The table lists the formation energy, density and volume per atom of 12 crystals that contain tantalum, calculated with PBE+D3(BJ) in GPAW 26.7.0.

```
crystal             formation energy (eV/atom)  density (g/cm³)  volume per atom (Å³)
TaTe2 (P6_3/mmc)                         -0.34             9.63                  25.1
TaW3S8 (Cm)                              -1.02             7.80                  17.5
Ta4Se7O (P3m1)                           -0.94             8.98                  19.9
TaSn4SeS9 (P3m1)                         -0.62             5.17                  21.9
TaNbMo2S8 (P-6m2)                        -1.09             5.56                  18.0
TaWSe4 (C2/m)                            -0.68             9.19                  20.5
TaSnTe4 (P3m1)                           -0.14             7.87                  28.5
TaPt3Se2S6 (P2/m)                        -0.54             8.18                  18.9
Ta2WMoSe8 (P3m1)                         -0.70             8.58                  20.5
Ta2Te3S (P3m1)                           -0.51             9.12                  23.6
TaMo2SnSe8 (P-6m2)                       -0.51             7.30                  21.3
TaSbI (P3m1)                             -0.02             9.25                  25.7
```

Of all entries, TaSbI has the highest formation energy, at -0.02 eV/atom, and TaNbMo2S8 the lowest, at -1.09 eV/atom. The volume per atom and the formation energy largely increase together: the higher the formation energy, the larger the volume per atom in most cases. An exception to this tendency is TaPt3Se2S6: its formation energy is higher than that of Ta2WMoSe8 (-0.54 eV/atom against -0.70 eV/atom), yet its volume per atom is smaller (18.9 Å³ against 20.5 Å³). A mean formation energy of -0.33 eV/atom is obtained for the 3 crystals that contain tellurium, compared with -0.68 eV/atom for the others.